This table covers 10 crystals of two elements. Their minimum direct gaps were calculated in FLEUR at the revPBE level. The structures had been relaxed beforehand with r2SCAN. The mean atomic mass is not a calculated result but follows from the formula.

| crystal | structure | mean atomic mass (u) | minimum direct gap (eV) |
|---|---|---|---|
| SiO2 | rutile | 20.0 | 5.60 |
| SiO2 | P6_222 | 20.0 | 6.13 |
| MgS | rock salt | 28.2 | 3.90 |
| LaCl3 | P6_3/m | 61.3 | 3.88 |
| CuBr | zinc blende | 71.7 | 0.59 |
| LaBr3 | P6_3/m | 94.7 | 3.10 |
| GeTe | R3m | 100.1 | 0.77 |
| BaSe | rock salt | 108.2 | 2.32 |
| PbS | rock salt | 119.6 | 0.51 |
| LaI3 | P6_3/m | 129.9 | 2.21 |

In this set, the minimum direct gap is largest for SiO2 (P6_222) (6.13 eV) and smallest for PbS (0.51 eV). On the whole, entries whose mean atomic mass is higher show a smaller minimum direct gap. Despite a mean atomic mass of 108.2 u, higher than the 71.7 u of CuBr, BaSe has a minimum direct gap of 2.32 eV, which is larger than the 0.59 eV of CuBr. The series LaCl3 3.88 eV, LaBr3 3.10 eV, LaI3 2.21 eV shows the minimum direct gap going down at each step down the group.